Transverse speed of sound and lattice parameter a for crystals with the fluorite structure

For 10 crystals with the fluorite structure, the transverse speed of sound and lattice parameter a were calculated with PET-MAD-S 1.6 in UPET. The values are given below. The mean atomic mass requires no calculation beyond the formula.

```
crystal,mean atomic mass (u),transverse speed of sound (km/s),a (Å)
SnH2,40,1.47,5.34
PtSn2,144,1.46,6.48
BaF2,58,2.40,6.19
SbO2,51,3.54,5.28
BaBr2,99,1.54,7.72
BaI2,130,1.20,8.30
BiO2,80,2.70,5.46
BaCl2,69,1.89,7.34
HfO2,70,3.29,5.05
ZrO2,41,4.62,5.08
```

The transverse speed of sound ranges from 1.20 km/s for BaI2 to 4.62 km/s for ZrO2. The transverse speed of sound and the lattice parameter a tend to move in opposite directions. BaF2 and SnH2 run against this. BaF2 has the higher transverse speed of sound (2.40 km/s against 1.47 km/s), but its lattice parameter a, 6.19 Å, is larger than the 5.34 Å of SnH2.